This section records the formation energy, band gap, volume per atom and density calculated for 10 crystals that contain indium. All values came from r2SCAN calculations carried out in VASP 6.6.1.

```
crystal,formation energy (eV/atom),band gap (eV),volume per atom (Å³),density (g/cm³)
In4Au (Ccce),-0.1630,0.00,24.93,8.744
InMo3Te3 (P6_3/m),-0.2935,0.00,26.25,7.097
In2Sn3O6 (I4/mmm),-1.1440,0.40,15.63,6.584
ZnIn2GeO6 (P-6m2),-1.6660,0.00,11.99,6.421
InSnO4 (I-4m2),-1.3979,0.00,14.40,5.718
GaIn2SbAs2 (I-4m2),-0.3065,0.00,28.60,5.526
In8Sb3As2P3 (Pm),-0.2858,0.00,29.84,5.309
GaIn4BAs3P3 (Cm),-0.2584,0.56,23.30,5.093
Sc3In2N5 (R3m),-1.1648,1.38,14.98,4.816
AlInAsP (Pmn2_1),-0.5201,1.76,24.19,4.251
```

On the whole, where the band gap was larger, the density was lower. Compared with In8Sb3As2P3, In2Sn3O6 had a larger band gap, 0.40 eV against 0.00 eV, and yet a higher density, 6.584 g/cm³ against 5.309 g/cm³, contrary to the tendency. The highest density in the table was that of In4Au (8.744 g/cm³), and the lowest was that of AlInAsP (4.251 g/cm³).